Listed in this table are 11 crystals of the NiAs type, together with their mean nearest-neighbour distance, maximum zone-centre phonon frequency without LO shift, density and minimum optical phonon frequency. All values were calculated with PBEsol using GPAW.

```
crystal  mean nearest-neighbour distance (Å)  max. phonon at Γ, no LO shift (cm⁻¹)  density (g/cm³)  min. optical phonon at Γ (cm⁻¹)
LiB                                   1.9970                               1399.05              1.4                           104.05
BaS                                   3.1843                                233.48              4.4                            49.48
CoB                                   1.9578                                766.10              7.2                           283.25
NbN                                   2.1894                                664.55              8.6                           177.67
NiTe                                  2.6062                                219.53              8.8                            99.09
CoCu                                  2.4627                                283.94              9.3                            88.78
MoN                                   2.1566                                595.60              9.4                           134.06
RhB                                   2.1215                                579.12              9.4                           211.07
FePd                                  2.6452                                248.77             10.1                            72.88
IrSn                                  2.6863                                177.39             13.5                           106.02
TaN                                   2.2219                                675.34             15.2                           121.31
```

The minimum optical phonon frequency ranges from 49.48 cm⁻¹ for BaS to 283.25 cm⁻¹ for CoB. As a rule, the mean nearest-neighbour distance and the minimum optical phonon frequency move in opposite directions in this table, although individual crystals may depart from this. The tendency does not hold for NbN and LiB. With a mean nearest-neighbour distance of 2.1894 Å, NbN lies above LiB at 1.9970 Å, yet the minimum optical phonon frequency of NbN is higher, with 177.67 cm⁻¹ against 104.05 cm⁻¹. The 3 crystals that contain boron have a mean minimum optical phonon frequency of 199.46 cm⁻¹, while the remaining crystals have a mean of 106.16 cm⁻¹.